Calculated electron affinity, band gap and ionisation energy for films with (001) faces

Using SIESTA with PBE, the electron affinity, band gap and ionisation energy were calculated for 8 films with (001) faces, and the results are collected in the table below. Before these calculations, the crystal structures were relaxed with PBEsol, which is another method.

```
crystal         crystal structure              film  electron affinity (eV)  band gap (eV)  ionisation energy (eV)
SrZrO3(001)                  Pnma            11.5 Å                    1.69           3.75                   5.435
Al2O3(001)                   C2/m            21.9 Å                    3.68           2.93                   6.614
BaLa2ZrO6(001)             P2_1/c             9.0 Å                    1.22           2.79                   4.011
Na4SnS4(001)              P-42_1c             3.5 Å                    3.04           2.29                   5.327
AlGaO3(001)                  C2/m             5.6 Å                    4.54           2.13                   6.670
TiGeO4(001)               P-42_1m            11.8 Å                    4.02           1.51                   5.523
ScAlN2(001)              I4_1/amd             6.3 Å                    2.18           1.49                   3.668
SiSn(001)                    Pmma  12.1 Å, H-capped                    3.94           0.35                   4.284
```

There is a general tendency for the ionisation energy and the electron affinity to rise together, so a higher ionisation energy usually comes with a larger electron affinity. An exception is SrZrO3(001): its ionisation energy is higher than that of SiSn(001) (5.435 eV against 4.284 eV), yet its electron affinity is smaller (1.69 eV against 3.94 eV).